## Density, volume per atom and lattice parameter b, crystals of space group Fmm2 that contain lead

Density, volume per atom and lattice parameter b of 7 crystals of space group Fmm2 that contain lead, from PET-MAD-S 1.6 calculations in UPET 0.3.1.

```
crystal       density (g/cm³)  volume per atom (Å³)  b (Å)
K2Na2Pb2P3N              3.75                  28.6   9.04
Pb2Se3S                  7.12                  26.6   9.04
Si3Pb                    4.65                  26.0   9.77
Si2Ge4SnPb               5.41                  25.8   8.35
Pb2SeS3                  6.57                  24.8   8.83
K2Na2Pb2PN3              4.39                  23.1   8.38
ZnCu2PbSe2S2             5.79                  22.3   7.93
```

Of all entries, Si3Pb has the largest lattice parameter b and ZnCu2PbSe2S2 the smallest lattice parameter b, with 9.77 Å and 7.93 Å. Crystals with a larger lattice parameter b mostly have a larger volume per atom. An exception is Si3Pb: its lattice parameter b is larger than that of K2Na2Pb2P3N (9.77 Å against 9.04 Å), yet its volume per atom is smaller (26.0 Å³ against 28.6 Å³).